Using GPAW with r2SCAN+D3(BJ), the formation energy and volume per atom were calculated for 11 crystals that contain niobium, and the results are collected below.

```
crystal             formation energy (eV/atom)  volume per atom (Å³)
NbF4 (I4/mmm)                           −3.179                13.112
NbW2MoS8 (P3m1)                         −1.083                18.230
NbW3Se3S5 (P3m1)                        −0.922                19.180
TaNbS4 (P-6m2)                          −1.288                19.538
NbS2 (R-3m)                             −1.257                19.688
NbW3Se8 (Pm)                            −0.611                20.982
NbMoSe4 (P-3m1)                         −0.861                21.209
NbSe2 (P6_3/mmc)                        −0.996                22.182
NbMoTeSe3 (P3m1)                        −0.716                22.385
TaNbTe2S2 (P3m1)                        −0.859                23.220
NbInTe2Se2 (P-6m2)                      −0.369                25.459
```

In terms of formation energy, NbInTe2Se2 (−0.369 eV/atom) and NbF4 (−3.179 eV/atom) mark the two ends of the range. Crystals with a larger volume per atom tend to have a higher formation energy as well. TaNbS4 and NbW2MoS8 run against this tendency. The volume per atom of TaNbS4 is larger (19.538 Å³ against 18.230 Å³), yet its formation energy is lower (−1.288 eV/atom against −1.083 eV/atom). For the 6 crystals that contain selenium, the formation energy averages −0.746 eV/atom. The remaining crystals average −1.533 eV/atom.